Below are 9 crystals of space group P4mm with their band gap and formation energy. The values come from LDA calculations run in ABINIT. The mean atomic mass comes from the formula alone, not from the calculations.

```json
[
  {"crystal": "Ba2ZrTiO6", "band gap (eV)": 1.877, "formation energy (eV/atom)": -3.57, "mean atomic mass (u)": 51},
  {"crystal": "CaSnO3", "band gap (eV)": 1.691, "formation energy (eV/atom)": -2.43, "mean atomic mass (u)": 41},
  {"crystal": "NiPtSi2", "band gap (eV)": 0.000, "formation energy (eV/atom)": -0.56, "mean atomic mass (u)": 77},
  {"crystal": "CoNiSi2", "band gap (eV)": 0.000, "formation energy (eV/atom)": -0.58, "mean atomic mass (u)": 43},
  {"crystal": "NiIrSi2", "band gap (eV)": 0.000, "formation energy (eV/atom)": -0.55, "mean atomic mass (u)": 77},
  {"crystal": "Sr2ZrTiO6", "band gap (eV)": 2.023, "formation energy (eV/atom)": -3.58, "mean atomic mass (u)": 41},
  {"crystal": "ZrTiGe2O6", "band gap (eV)": 1.401, "formation energy (eV/atom)": -2.51, "mean atomic mass (u)": 38},
  {"crystal": "NiPdSi2", "band gap (eV)": 0.000, "formation energy (eV/atom)": -0.52, "mean atomic mass (u)": 55},
  {"crystal": "ZrTiPb2O6", "band gap (eV)": 1.667, "formation energy (eV/atom)": -2.70, "mean atomic mass (u)": 65}
]
```

The 5 crystals that contain oxygen have a mean band gap of 1.732 eV. For the others, the mean is 0.000 eV. Where the formation energy is higher, the band gap is mostly smaller. CaSnO3 and ZrTiGe2O6 go against this. Although CaSnO3 has the higher formation energy of the two (-2.43 eV/atom and -2.51 eV/atom), its band gap of 1.691 eV is larger than the 1.401 eV of ZrTiGe2O6.